Table of maximum atomic spin moments for crystals of space group Cmmm that contain oxygen

The values below are calculated, not measured. They give the maximum atomic spin moments of 9 crystals of space group Cmmm that contain oxygen, from r2SCAN runs in VASP. We did not relax the structures again. They had been relaxed with PBEsol before. Unlike the other columns, the mean atomic mass follows directly from the formula.

| crystal | mean atomic mass (u) | max. spin moment of an atom (μB) |
|---|---|---|
| HfTi2NbO8 | 41.26 | 0.333 |
| HfTi2TaO8 | 48.60 | 0.439 |
| HfTi2VO8 | 37.76 | 0.963 |
| HfTi2MoO8 | 41.51 | 1.472 |
| BaCo3O4 | 47.27 | 1.700 |
| MnCrO4 | 28.49 | 2.616 |
| AlFe2Bi3O9 | 60.64 | 3.587 |
| NbMnO4 | 35.31 | 3.674 |
| MnWO4 | 50.46 | 3.919 |

The maximum atomic spin moment is largest for MnWO4 (3.919 μB) and smallest for HfTi2NbO8 (0.333 μB). In this table, the maximum atomic spin moment and the mean atomic mass show no clear relation.

The mean maximum atomic spin moment is 0.802 μB for the 4 crystals that contain titanium, and 3.099 μB for the rest. In the series HfTi2VO8 0.963 μB, HfTi2NbO8 0.333 μB, HfTi2TaO8 0.439 μB, one element moves down its group. The maximum atomic spin moment does not change in one direction.

A calculated result does not mean the crystal can be made. Some of the crystals here are known only on paper.